## Calculated band gap and effective electron mass of single layers

My calculations with PBE in PySCF 2.15.1 gave the band gap and effective electron mass of the 8 single layers shown in the table. The crystal structures used here had already been relaxed with r2SCAN.

| crystal | band gap (eV) | electron mass (mₑ) |
|---|---|---|
| Bi2Se3 | 0.87 | 0.111 |
| Bi2Te3 | 0.90 | 0.089 |
| Bi2S3 | 1.06 | 0.148 |
| ZnSnTe2 | 1.11 | 0.307 |
| ZnSnS2 | 1.63 | 0.510 |
| InI3 | 1.85 | 1.338 |
| InBr3 | 3.07 | 0.639 |
| InCl3 | 3.89 | 0.790 |

In general I found that a larger effective electron mass goes together with a larger band gap, but not in every case. An example that breaks the pattern is Bi2Se3 compared with Bi2Te3. Its effective electron mass (0.111 mₑ) is larger than that of Bi2Te3 (0.089 mₑ), and still its band gap (0.87 eV) is smaller than the 0.90 eV of Bi2Te3. At the top of the range for band gap is InCl3 with 3.89 eV, and at the bottom is Bi2Se3 with 0.87 eV. Averaged over the 3 crystals that contain indium, the band gap is 2.94 eV. For the remaining crystals the average is 1.11 eV.